Listed below are 18 films with (010) faces that contain antimony with their band gap and surface energy. These are calculated values, obtained with r2SCAN in VASP 6.6.1.

```
crystal             crystal structure    film  band gap (eV)  surface energy (J/m²)
Al3Ga3Sb2As3P(010)                 Cm   6.1 Å          0.596                   0.74
Al2GaSb3(010)                    Imm2   6.5 Å          0.282                   0.70
Al2GaSb2As(010)                  Imm2  19.1 Å          0.767                   0.68
Al5GaSb6(010)                      Cm  13.2 Å          0.944                   0.67
Al2InSb3(010)                    Imm2  20.0 Å          0.831                   0.64
Ga3Sb2As(010)                    Imm2   6.3 Å          0.332                   0.62
AlGa2Sb2As(010)                  Imm2   8.6 Å          0.943                   0.60
Al2Ga3InSb6(010)                   Cm  13.1 Å          0.833                   0.60
Al2GaInSb4(010)                    Cm   8.8 Å          0.987                   0.55
Al2GaInSbAs3(010)                  Cm   4.2 Å          1.958                   0.54
In3Sb2As(010)                    Imm2   6.8 Å          0.572                   0.49
GaIn4Sb3As2(010)                   Cm   6.7 Å          0.487                   0.49
GaIn2Sb3(010)                    Imm2  13.5 Å          0.525                   0.48
AlIn4Sb5(010)                      Cm   9.1 Å          1.063                   0.46
Ga2In2SbAs3(010)                   Cm  10.6 Å          0.880                   0.46
AlInBSb3(010)                      Cm   4.2 Å          1.392                   0.44
GeSnSb2Te5(010)                    Cm   9.3 Å          0.000                   0.21
Ge2BiSbTe5(010)                    Cm   9.1 Å          0.207                   0.20
```

There is no evident connection between the surface energy and the band gap among these crystals. The 12 crystals that contain gallium have a mean surface energy of 0.59 J/m², the others one of 0.41 J/m². Although the surface energy of Al2GaInSb4(010) and that of Al2GaInSbAs3(010) are almost equal, at 0.55 J/m² and 0.54 J/m², their band gap differs clearly: 0.987 eV against 1.958 eV.